**Worked example: band gap, density and mean nearest-neighbour distance of crystals that contain phosphorus**

Below you will find 10 crystals that contain phosphorus, together with their band gap, density and mean nearest-neighbour distance. These numbers were calculated using VASP and LDA. The mean atomic mass in the table is not a result of the calculations. It follows directly from the chemical formula.

<table>
<tr><th>crystal</th><th>structure</th><th>band gap (eV)</th><th>density (g/cm³)</th><th>mean nearest-neighbour distance (Å)</th><th>mean atomic mass (u)</th></tr>
<tr><td>LaPO4</td><td>Cmcm</td><td>4.18</td><td>5.8</td><td>1.7483</td><td>38.98</td></tr>
<tr><td>AlPS4</td><td>P-42c</td><td>2.22</td><td>2.3</td><td>2.0941</td><td>31.03</td></tr>
<tr><td>AlGaAsP</td><td>Pmm2</td><td>1.09</td><td>4.0</td><td>2.3773</td><td>50.65</td></tr>
<tr><td>Ga8As7P</td><td>P3m1</td><td>0.57</td><td>5.3</td><td>2.4084</td><td>69.58</td></tr>
<tr><td>ZnSnP2</td><td>Pmn2_1</td><td>0.28</td><td>4.7</td><td>2.3713</td><td>61.51</td></tr>
<tr><td>Fe4P</td><td>Pm-3m</td><td>0.00</td><td>6.6</td><td>2.1646</td><td>50.87</td></tr>
<tr><td>WP</td><td>Pnma</td><td>0.00</td><td>12.6</td><td>2.4492</td><td>107.41</td></tr>
<tr><td>BaCuP</td><td>P6_3/mmc</td><td>0.00</td><td>5.8</td><td>2.6700</td><td>77.28</td></tr>
<tr><td>MgZn2As2P4</td><td>P-42m</td><td>0.00</td><td>3.9</td><td>2.4444</td><td>47.65</td></tr>
<tr><td>TaWMoAsP2</td><td>Cm</td><td>0.00</td><td>11.0</td><td>2.4710</td><td>99.60</td></tr>
</table>

The mean nearest-neighbour distance and the band gap tend to move in opposite directions in this table, although not without exception. Compare Ga8As7P with Fe4P. Although Ga8As7P has the larger mean nearest-neighbour distance of the two (2.4084 Å and 2.1646 Å), its band gap of 0.57 eV is larger than the 0.00 eV of Fe4P.